Calculated density and volume per atom of crystals that contain aluminium

Calculated values of density and volume per atom for 13 crystals that contain aluminium are collected in the table. All calculations used PET-OMat-S and were run in UPET.

```
crystal	density (g/cm³)	volume per atom (Å³)
AlHO2 (Pmn2_1)	3.416	7.29
AlFe2B2 (Cmmm)	5.882	9.05
Al2O3 (Pna2_1)	3.659	9.25
Nb4AlC3 (P6_3/mmc)	6.859	13.15
Al3Cu3Ag2 (C2/m)	6.901	14.66
Al5Cu3AgAu (Cm)	6.764	15.48
TiAl2Pt (Pmc2_1)	7.911	15.58
Ti2Al5Ag (P2)	4.242	16.56
ScAlGa2S6 (R3)	3.491	19.20
Al3As2P (C222)	3.205	22.61
La2AlFeSe6 (Fm-3m)	5.989	23.14
Ba2VAlSe6 (P4/mmm)	5.361	25.60
Al2In3Sb5 (Imm2)	4.946	33.81
```

The density ranges from 3.205 g/cm³ for Al3As2P to 7.911 g/cm³ for TiAl2Pt. The density and the volume per atom show no clear relation in this table.

In g/cm³, the density is 1.6605 times the mean atomic mass in u divided by the volume per atom in Å³. The density is 5.882 g/cm³ for AlFe2B2 and 5.989 g/cm³ for La2AlFeSe6, nearly equal, whereas the volume per atom is clearly different at 9.05 Å³ and 23.14 Å³ respectively.